## Crystals of three elements, computed mean nearest-neighbour distance and Debye temperature

Below are 14 crystals of three elements. For each, mean nearest-neighbour distance and Debye temperature were calculated with PET-MAD-S 1.6, using UPET 0.3.1.

| crystal | mean nearest-neighbour distance (Å) | elastic Debye temperature (K) |
|---|---|---|
| K4PdPt (R-3m) | 3.2709 | 146.4 |
| LiIn2Ir (Heusler) | 2.8041 | 261.3 |
| In5Sb4As (R3m) | 2.7694 | 202.8 |
| Ti2TaMo3 (P4/mmm) | 2.7587 | 261.8 |
| Ta2NbGe6 (C222) | 2.6547 | 436.5 |
| TaNbAs2 (Pc) | 2.6170 | 384.6 |
| Zn5Te4Se (R3m) | 2.5866 | 232.8 |
| HfWSe4 (Pc) | 2.5761 | 245.7 |
| V2Si3Ge (Amm2) | 2.5572 | 689.6 |
| Si9GeSn2 (Fmm2) | 2.4011 | 382.2 |
| YSc4N5 (Immm) | 2.2408 | 815.4 |
| Ti2Ta3C5 (I4/mmm) | 2.1708 | 582.5 |
| Sc4AlN5 (C2/m) | 2.1631 | 921.1 |
| HfWO4 (P4/mmm) | 2.1426 | 542.8 |

A higher Debye temperature mostly goes with a smaller mean nearest-neighbour distance. Compare Ti2TaMo3 and Zn5Te4Se. For Ti2TaMo3, the Debye temperature is 261.8 K, for Zn5Te4Se it is 232.8 K. So the Debye temperature of Ti2TaMo3 is higher. But the mean nearest-neighbour distance of Ti2TaMo3, 2.7587 Å, is larger than that of Zn5Te4Se, 2.5866 Å.